# Table of Young's modulus, lattice parameter a, longitudinal speed of sound and transverse speed of sound for crystals of the CsCl type

For 10 crystals of the CsCl type, Young's modulus, lattice parameter a, longitudinal speed of sound and transverse speed of sound were calculated with revPBE using SIESTA 5.4.2 and are tabulated below.

| crystal | Young's modulus (GPa) | a (Å) | longitudinal speed of sound (km/s) | transverse speed of sound (km/s) |
|---|---|---|---|---|
| LaHg | 46.69 | 3.907 | 2.9 | 1.360 |
| LiHg | 66.53 | 3.296 | 2.8 | 1.688 |
| YZn | 85.68 | 3.591 | 4.5 | 2.456 |
| TaNb | 136.03 | 3.330 | 4.5 | 2.003 |
| AlNi | 180.18 | 2.910 | 6.5 | 3.469 |
| FeMo | 185.03 | 3.035 | 5.8 | 2.755 |
| MoSb | 198.10 | 3.361 | 5.2 | 2.845 |
| GaRu | 217.87 | 3.054 | 5.4 | 2.903 |
| AlRu | 267.65 | 3.014 | 6.6 | 3.682 |
| TiRu | 274.90 | 3.100 | 6.5 | 3.598 |

- A higher Young's modulus tends to go with a higher transverse speed of sound, with some exceptions.
- MoSb is an exception: its Young's modulus is higher than that of AlNi (198.10 GPa against 180.18 GPa), yet its transverse speed of sound is lower (2.845 km/s against 3.469 km/s).
- At 274.90 GPa, the Young's modulus of TiRu is the highest Young's modulus in the table. At 46.69 GPa, that of LaHg is the lowest Young's modulus.